**Crystals of two elements, calculated effective electron mass and band gap**

We calculated the effective electron mass and band gap of 8 crystals of two elements with PBEsol+D3(BJ), using GPAW. The results are collected in the table.

| crystal | structure | electron mass (mₑ) | band gap (eV) |
|---|---|---|---|
| ZnO | rock salt | 0.2 | 0.97 |
| AlP | zinc blende | 0.3 | 1.41 |
| B6O | R-3m | 0.3 | 1.88 |
| GeO2 | P3_121 | 0.4 | 3.20 |
| Al2S3 | R3 | 0.4 | 1.84 |
| SrF2 | fluorite | 0.5 | 6.98 |
| CaCl2 | Pnnm | 0.9 | 5.33 |
| ClF3 | Cmc2_1 | 2.9 | 2.69 |

On the whole, the band gap tended to be larger where the effective electron mass was larger. ClF3 and SrF2 went against the tendency. The effective electron mass was larger for ClF3 (2.9 mₑ) than for SrF2 (0.5 mₑ), while the band gap of ClF3 (2.69 eV) was smaller than that of SrF2 (6.98 eV). The band gap was largest for SrF2 (6.98 eV) and smallest for ZnO (0.97 eV).